### Crystals of space group P-4m2 compared by density of states near the Fermi level and net spin moment per atom

GPAW 26.7.0 calculations at the PBE level gave the density of states near the Fermi level and net spin moment per atom of the 10 crystals of space group P-4m2 listed here.

```
crystal,DOS within 0.2 eV of the Fermi level (states/eV per atom),net moment per atom (μB)
Mn2HF,0.29,1.874
Mn3Co3Pt2,1.50,1.756
MnFeCo3Ni3,1.11,1.462
Fe2Ni3Pt3,0.83,1.189
MnCoNi3Pt3,1.03,1.125
Mn3Fe3Sn2N2,0.84,1.073
Li2CrTe2,0.41,0.800
Fe2CuAuSb2,0.82,0.720
Li2VS2,0.39,0.598
Co2NiIrGe2,1.13,0.487
```

No clear trend links net spin moment per atom and density of states near the Fermi level across these crystals. Averaged over the 5 crystals that contain manganese, the net spin moment per atom is 1.458 μB. The remaining crystals average 0.759 μB.

These results do not establish that each crystal can be made, and some of them exist only on paper.